**Calculated change in volume per atom, density of states near the Fermi level and substitution energy for point defects in crystals that contain titanium**

For 12 point defects in crystals that contain titanium, the table reports the change in volume per atom, density of states near the Fermi level and substitution energy, computed at the PBE level in VASP 6.6.1.

```
crystal     crystal structure                      defect  change in volume (%)  DOS within 0.4 eV of the Fermi level (states/eV per atom)  substitution energy (eV)
ZrTiN2                   R-3m   P-doped, cell of 28 atoms                 4.096                                                       0.43                      3.06
ZrTi2N3                 P-3m1  Mo-doped, cell of 24 atoms                 0.337                                                       0.40                      2.89
Ti3NbAl2C2               P3m1  Cl-doped, cell of 32 atoms                 1.672                                                       0.42                      1.62
ZrHfTiN3                 P3m1  Nb-doped, cell of 24 atoms                -0.730                                                       0.36                      1.42
Ti2MoSi6                 C222  Fe-doped, cell of 36 atoms                -1.104                                                       0.37                      1.35
HfTiH4                   R-3m   V-doped, cell of 24 atoms                -1.492                                                       0.44                      1.14
TiWPC                   P-6m2  As-doped, cell of 32 atoms                 0.725                                                       0.38                      0.60
TiAl6W                 P4/mmm  Hf-doped, cell of 32 atoms                 1.177                                                       0.36                      0.22
Ti3CN2                  P-3m1  Hf-doped, cell of 24 atoms                 2.138                                                       0.37                      0.01
TiAs                 P6_3/mmc  Hf-doped, cell of 32 atoms                 1.026                                                       0.54                     -0.07
TiIrO4                   Pmmm   F-doped, cell of 24 atoms                 0.798                                                       0.28                     -0.39
Ti                        fcc  Zn-doped, cell of 27 atoms                -0.556                                                       1.61                     -0.51
```

No systematic connection between the density of states near the Fermi level and the change in volume per atom is apparent in these data. Zn-doped Ti shows the highest density of states near the Fermi level in the set, 1.61 states/eV per atom, while F-doped TiIrO4 shows the lowest, 0.28 states/eV per atom. The defects are neutral, and their energies are for atoms exchanged with the pure elements.